Below are maximum atomic spin moments of 7 crystals that contain zirconium, calculated with LDA using CP2K. Before these calculations, all structures had been relaxed with PBE. The column of mean atomic mass is taken from the formulas alone.

```
crystal	mean atomic mass (u)	max. spin moment of an atom (μB)
ZrCoH3 (Cmcm)	30.64	0.42
ZrTiMn2O6 (R3)	34.50	4.70
ZrTiNi2O6 (R3)	35.25	1.51
Zr4Cr2C3N3 (P4mm)	45.58	0.00
ZrNi5 (F-43m)	64.11	0.28
Zr2FeSe2S2 (Cm)	65.77	2.41
Zr6MnTe2 (P-62m)	95.28	1.62
```

Sorting the table by maximum atomic spin moment leaves the mean atomic mass without any clear pattern.